# Calculated minimum direct gaps of crystals that contain magnesium

For 15 crystals that contain magnesium, the minimum direct gaps were calculated with LDA, using Elk. The results are gathered in the table below. These calculations start from structures that had been relaxed with r2SCAN, not with the method used for the values themselves. The mean atomic mass in the table is not a result of the calculations. It follows directly from the formula.

```
crystal      structure  mean atomic mass (u)  minimum direct gap (eV)
MgS          rock salt                  28.2                     3.52
MgZrAlIr         F-43m                  83.7                     1.35
MgO          rock salt                  20.2                     4.71
MgTe       zinc blende                  76.0                     2.18
MgGeP2           I-42d                  39.7                     1.33
MgHgS2             R3m                  72.3                     0.58
Mg2Si     antifluorite                  25.6                     1.79
Mg3P2            P-3m1                  27.0                     1.71
KMg2InS4         I-42m                  41.3                     2.13
MgCl2             Pnnm                  31.7                     4.46
MgTe         NiAs type                  76.0                     1.72
MgZrInIr         F-43m                 105.6                     1.20
MgF2          fluorite                  20.8                     6.84
MgZrTlIr         F-43m                 128.0                     0.96
MgSe         rock salt                  51.6                     2.30
```

There is a tendency in the table for the mean atomic mass to be lower where the minimum direct gap is larger. An exception is MgSe. Its minimum direct gap (2.30 eV) is larger than that of Mg3P2 (1.71 eV), while its mean atomic mass (51.6 u) is higher than that of Mg3P2 (27.0 u).